## Point defects in crystals that contain nickel, calculated defect formation energy and gap between filled and empty levels

Below are defect formation energy and gap between filled and empty levels of 6 point defects in crystals that contain nickel, all computed with PBE in VASP.

\begin{tabular}{lrrrr}
\hline
crystal & crystal structure & defect & defect formation energy (eV) & gap between filled and empty levels (eV) \\
\hline
TiNiSn & half-Heusler & Sn-on-Ti antisite, cell of 24 atoms & 1.95 & 0.08 \\
MgNiO2 & R-3m & Mg vacancy, cell of 27 atoms & 4.69 & 0.00 \\
NiH2SO5 & C2/c & H vacancy, cell of 35 atoms & 2.11 & 0.17 \\
Cs2CoNiCl6 & P-3m1 & Cl vacancy, cell of 29 atoms & 1.69 & 0.06 \\
Ba2NiMoO6 & Fm-3m & O vacancy, cell of 29 atoms & 3.47 & 0.00 \\
Ti2AlNi2P & R3m & Ti vacancy (4-fold site), cell of 23 atoms & 3.07 & 0.00 \\
\hline
\end{tabular}

By and large, the crystals with the higher defect formation energy are those with the smaller gap between filled and empty levels. The H vacancy in NiH2SO5 and the Cl vacancy in Cs2CoNiCl6 break the pattern. The defect formation energy of the H vacancy in NiH2SO5 is higher (2.11 eV against 1.69 eV), but its gap between filled and empty levels is larger (0.17 eV against 0.06 eV). The 3 crystals that contain oxygen have a mean defect formation energy of 3.42 eV. The others average 2.24 eV.